### Results for crystals of space group Fm-3m that contain antimony: lattice parameter a and band gap

We calculated the lattice parameter a and band gap of 6 crystals of space group Fm-3m that contain antimony with LDA in CP2K and give the results in the table. The mean atomic mass is not a calculated result. It follows directly from the formula.

```
crystal	a (Å)	mean atomic mass (u)	band gap (eV)
NaSbF6	8.2145	32.3	4.6
KSbF6	8.8905	34.4	5.0
K3Sb	8.2101	59.8	1.0
Ca6BiSbN2	9.5666	59.9	0.2
Rb2AgSbCl6	10.3728	61.3	0.9
Cs2AgSbCl6	10.4291	70.8	0.9
```

In most cases a crystal whose band gap is larger than another's has a mean atomic mass that is lower. Compare Cs2AgSbCl6 and Ca6BiSbN2: the band gap is 0.9 eV for Cs2AgSbCl6 and 0.2 eV for Ca6BiSbN2, while the mean atomic mass is 70.8 u and 59.9 u. So here the larger band gap goes with the higher mean atomic mass. The largest band gap in the set belongs to KSbF6 at 5.0 eV, the smallest to Ca6BiSbN2 at 0.2 eV.